Calculated maximum atomic spin moment and density of states near the Fermi level for films with (001) faces

Here we collect 8 films with (001) faces. For each, the maximum atomic spin moment and density of states near the Fermi level were calculated with PW91, using FLEUR. We take the crystal structures as relaxed earlier with PBE.

```
crystal,crystal structure,film,max. spin moment of an atom (μB),DOS within 0.2 eV of the Fermi level (states/eV per atom)
LaMn2Se3(001),–,"9 Å, Mn at the surface",4.3,0.5
MnP(001),–,"9 Å, P at the surface",2.3,0.6
Mn3P2Te(001),–,"9 Å, Te at the surface",2.4,0.6
Fe2Co(001),–,"12 Å, Fe at the surface",2.7,0.8
Fe2Ni(001),I4/mmm,5.5 Å,2.8,1.0
Co(001),fcc,3.5 Å,1.8,1.1
Fe(001),bcc,4.2 Å,2.9,1.2
FeCoRu(001),–,"12 Å, Ru at the surface",2.5,1.4
```

In this table, the maximum atomic spin moment and the density of states near the Fermi level show no clear relation to each other. For the maximum atomic spin moment, the two extremes are LaMn2Se3(001), at 4.3 μB, and Co(001), at 1.8 μB.